## Calculated Poisson's ratio and shear modulus of crystals that contain sulfur

This table lists 19 crystals that contain sulfur together with their Poisson's ratio and shear modulus, each computed with PBEsol as implemented in the unnamed code.

| crystal | structure | Poisson's ratio | shear modulus (GPa) |
|---|---|---|---|
| ZrSiS | P4/nmm | 0.225 | 95.0 |
| Ti2NiS4 | C2/m | 0.244 | 64.7 |
| MgWS4 | P2/c | 0.378 | 17.8 |
| SrMnSO6 | P312 | 0.291 | 62.6 |
| La4SeS3 | Pm-3m | 0.290 | 42.2 |
| Pb2SeS | P2/m | 0.266 | 31.4 |
| ReTeS | F-43m | 0.259 | 46.5 |
| MgS | wurtzite | 0.360 | 17.8 |
| CdAg2SnTe3S | Cm | 0.368 | 13.7 |
| CdCu2PbTeS3 | Cm | 0.367 | 18.1 |
| Li3VS4 | P-43m | 0.287 | 6.2 |
| FeCu3Se2S2 | P-42m | 0.283 | 19.8 |
| Lu3Sb2S | P-3m1 | 0.248 | 46.6 |
| MnS | Cmc2_1 | 0.387 | 13.7 |
| ZnHg3Te2SeS | Cm | 0.353 | 16.0 |
| InS | Pnnm | 0.244 | 20.6 |
| Cd3Hg2SeS4 | I-4m2 | 0.374 | 16.2 |
| LaNdS2 | P4/mmm | 0.270 | 44.7 |
| GaCdCuS3 | Cm | 0.337 | 27.5 |

Values of the Poisson's ratio range from 0.225 for ZrSiS to 0.387 for MnS. In broad terms, the Poisson's ratio tends to be lower where the shear modulus is higher. One exception is SrMnSO6 relative to InS. The shear modulus is 62.6 GPa for SrMnSO6 and 20.6 GPa for InS, but the Poisson's ratio of SrMnSO6, 0.291, is higher than the 0.244 of InS. Averaged over the 4 crystals that contain cadmium, the Poisson's ratio is 0.361. For the other crystals the mean is 0.292.